I calculated the densities of states near the Fermi level of 14 crystals of two elements with PBE, using CP2K, and collect the results in the table below. For the geometries, I used structures relaxed beforehand with a different method, PBEsol. I obtained the mean atomic mass from the chemical formula alone, not from the calculations.

| crystal | structure | DOS within 0.2 eV of the Fermi level (states/eV per atom) | mean atomic mass (u) |
|---|---|---|---|
| AuSn4 | Ccce | 0.43 | 134.4 |
| TiC2 | P6/mmm | 0.31 | 24.0 |
| Si5C3 | Cm | 0.21 | 22.1 |
| SiSn | Pmma | 0.13 | 73.4 |
| InAg3 | Cmmm | 0.30 | 109.6 |
| Nb2N | P-31m | 0.39 | 66.6 |
| CaZn2 | P6/mmm | 0.66 | 56.9 |
| Zn2Ge | cubic Laves | 0.35 | 67.8 |
| Ti2Co | antifluorite | 0.96 | 51.6 |
| Al4Pt | I4/m | 0.38 | 60.6 |
| CoGe | C2/m | 0.55 | 65.8 |
| Zn2Bi | I4_1/amd | 0.42 | 113.2 |
| Cr3Ga | Pm-3n | 0.66 | 56.4 |
| InAu3 | Pmmn | 0.31 | 176.4 |

The density of states near the Fermi level and the mean atomic mass show no consistent relation across these crystals. Of the crystals in the table, Ti2Co has the highest density of states near the Fermi level, 0.96 states/eV per atom, and SiSn has the lowest, 0.13 states/eV per atom.